Refractive index at 193 nm, mean nearest-neighbour distance, extinction coefficient at 589 nm and onset of strong absorption of crystals that contain copper: Calculated Values

The table lists the refractive index at 193 nm, mean nearest-neighbour distance, extinction coefficient at 589 nm and onset of strong absorption of 9 crystals that contain copper, calculated with HSE06 in VASP. Not all of these crystals are necessarily makeable, and calculations like these cannot tell. Some exist only on paper.

| crystal | refractive index at 193 nm | mean nearest-neighbour distance (Å) | extinction coefficient at 589 nm | onset of absorption above 10 per μm (eV) |
|---|---|---|---|---|
| Sc2CuAgS4 (P222_1) | 2.03 | 2.42 | 0.00 | 3.33 |
| CuSiPS (R3m) | 2.09 | 2.17 | 0.13 | 2.97 |
| CdCu2SiTe4 (I-4) | 1.92 | 2.59 | 0.45 | 2.12 |
| CuAgHgSiSe4 (I-4) | 2.18 | 2.41 | 0.33 | 2.30 |
| CdCu2SiTe4 (I-42m) | 1.97 | 2.59 | 0.32 | 2.26 |
| AlCuSe2 (P6_3/mmc) | 2.39 | 2.34 | 0.00 | 3.51 |
| CdCu2SiTe4 (Aem2) | 1.87 | 2.59 | 0.48 | 2.10 |
| AlCuS2 (P6_3/mmc) | 2.84 | 2.22 | 0.00 | 3.86 |
| MgCuAgSiSe4 (I-4) | 2.40 | 2.39 | 0.07 | 3.24 |

Where the mean nearest-neighbour distance is larger, the refractive index at 193 nm is usually lower. Compare MgCuAgSiSe4 with CuSiPS: the mean nearest-neighbour distance is 2.39 Å against 2.17 Å, while the refractive index at 193 nm is 2.40 against 2.09, so MgCuAgSiSe4 has the higher refractive index at 193 nm despite the larger mean nearest-neighbour distance.